**Maximum shift of a host atom and outward shift of the neighbours of point defects in crystals that contain chlorine**

We used MACE 0.3.16 with MACE-MPA-0+D3(BJ) to calculate the maximum shift of a host atom and outward shift of the neighbours of 9 point defects in crystals that contain chlorine, and the table summarizes what came out.

| crystal | crystal structure | defect | max. shift of a host atom (Å) | mean outward shift of neighbours (Å) |
|---|---|---|---|---|
| Nb2Br5Cl3 | Cm | Br-on-Cl antisite (site 2 of 3), cell of 30 atoms | 0.03 | 0.02 |
| MgCl2 | CdI2 type | Mg vacancy, cell of 26 atoms | 0.08 | 0.08 |
| Mg2BrCl3 | P3m1 | Cl vacancy (site 2 of 3), cell of 23 atoms | 0.13 | 0.13 |
| Zr4BrN4Cl3 | – | Cl vacancy (site 1 of 2), sheet, cell of 35 atoms | 0.13 | 0.11 |
| CsK3Cl4 | Pm-3m | Cl vacancy (next to 6 K), cell of 31 atoms | 0.14 | 0.14 |
| CdCl2 | R-3m | Cd vacancy, cell of 47 atoms | 0.20 | 0.20 |
| Cs2NaAlCl6 | Fm-3m | Cs vacancy, cell of 29 atoms | 0.22 | 0.07 |
| ZrCl4 | P2/c | Cl vacancy (2-fold site), cell of 29 atoms | 0.32 | 0.25 |
| TiGaCl6 | – | Cl-on-Ga antisite, sheet, cell of 32 atoms | 0.55 | 0.52 |

Across the table, the outward shift of the neighbours ranges from 0.02 Å for the Br-on-Cl antisite in Nb2Br5Cl3 to 0.52 Å for the Cl-on-Ga antisite in TiGaCl6. As a rule, though not in every case, the crystals with a larger outward shift of the neighbours are also those with a larger maximum shift of a host atom. A counterexample is the Cl vacancy in Mg2BrCl3, whose outward shift of the neighbours (0.13 Å) is larger than that of the Cs vacancy in Cs2NaAlCl6 (0.07 Å) but whose maximum shift of a host atom (0.13 Å) is smaller than the value for the Cs vacancy in Cs2NaAlCl6 (0.22 Å).